For 9 crystals with the cubic perovskite structure I ran HSE06@PBE calculations in GPAW to get the minimum direct gaps. The values are in the table. Geometries: relaxed earlier with PBE, then kept fixed for these calculations. I took the mean atomic mass from the formula, not from the calculations.

| crystal | minimum direct gap (eV) | mean atomic mass (u) |
|---|---|---|
| MgSnO3 | 3.50 | 38.2 |
| GeSnO3 | 3.71 | 47.9 |
| SiPbO3 | 4.27 | 56.7 |
| CsSrI3 | 4.75 | 120.2 |
| RbHgF3 | 4.96 | 68.6 |
| CaZrO3 | 5.64 | 35.9 |
| RbCdF3 | 6.60 | 51.0 |
| CsMgF3 | 8.78 | 42.8 |
| BaLiF3 | 8.80 | 40.3 |

I checked whether the minimum direct gap tracks the mean atomic mass, and in this set it does not in any clear way. The minimum direct gap of BaLiF3, 8.80 eV, is the largest minimum direct gap here, while that of MgSnO3, 3.50 eV, is the smallest minimum direct gap.